For 19 point defects in crystals that contain sulfur, the defect formation energy and density of states near the Fermi level were obtained from PBEsol calculations carried out with VASP 6.6.1, and the results are collected in the following table.

| crystal | crystal structure | defect | defect formation energy (eV) | DOS within 0.4 eV of the Fermi level (states/eV per atom) |
|---|---|---|---|---|
| Mg5TeS4 | R-3m | Cu interstitial, cell of 31 atoms | 1.811 | 0.095 |
| MgSnS2 | Pmmm | S vacancy (next to 6 Mg), cell of 23 atoms | 4.181 | 0.098 |
| Sn4Te3SeS4 | Cm | Se-on-Sn antisite (next to 4 S, 1 Se and 1 Te), cell of 24 atoms | 1.712 | 0.219 |
| CuAsS | Pnma | Cu-on-As antisite, cell of 24 atoms | 0.779 | 0.274 |
| Pt3Se4S2 | C2/m | S interstitial, cell of 28 atoms | 2.726 | 0.276 |
| Na4MnSN2 | P4/mmm | S-on-N antisite, cell of 32 atoms | -0.934 | 0.283 |
| TiSn3Se4S4 | C2/m | Sn-on-Se antisite, cell of 24 atoms | 0.050 | 0.286 |
| NbPS | Immm | Nb vacancy, cell of 29 atoms | 2.650 | 0.304 |
| ZrWCS | P-6m2 | S vacancy (next to 6 W), cell of 31 atoms | 1.280 | 0.382 |
| Pd3Bi2S2 | R-3m | Pd vacancy, cell of 27 atoms | 0.214 | 0.413 |
| ZnCuS2 | P3m1 | Li interstitial, +2% biaxial strain in the (0001) plane, cell of 37 atoms | -2.166 | 0.454 |
| Co2NiS4 | spinel | Co interstitial, cell of 29 atoms | 0.446 | 0.462 |
| Ni3S4 | Fd-3m | S vacancy, cell of 27 atoms | 0.675 | 0.540 |
| CsCu4S3 | P4/mmm | Cs vacancy, cell of 31 atoms | 2.330 | 0.550 |
| TaReTe2S2 | Imm2 | S vacancy (next to 2 Re and 1 Ta), cell of 23 atoms | 3.830 | 0.556 |
| In2Co3S2 | R-3m | N interstitial, cell of 29 atoms | 0.877 | 0.562 |
| CoNi2S4 | spinel | C interstitial, cell of 29 atoms | 3.054 | 0.567 |
| Cr2FeS4 | spinel | S vacancy, cell of 27 atoms | 3.367 | 0.569 |
| CoS2 | Pa-3 | N interstitial, cell of 25 atoms | 3.537 | 0.651 |

Among the crystals in the table, the N interstitial in CoS2 has the highest density of states near the Fermi level, at 0.651 states/eV per atom, while the Cu interstitial in Mg5TeS4 has the lowest, at 0.095 states/eV per atom. No clear relation between the density of states near the Fermi level and the defect formation energy appears in this table. For the Li interstitial in ZnCuS2 the density of states near the Fermi level is 0.454 states/eV per atom and for the Co interstitial in Co2NiS4 it is 0.462 states/eV per atom, nearly the same value, but the defect formation energy is -2.166 eV for the former and 0.446 eV for the latter.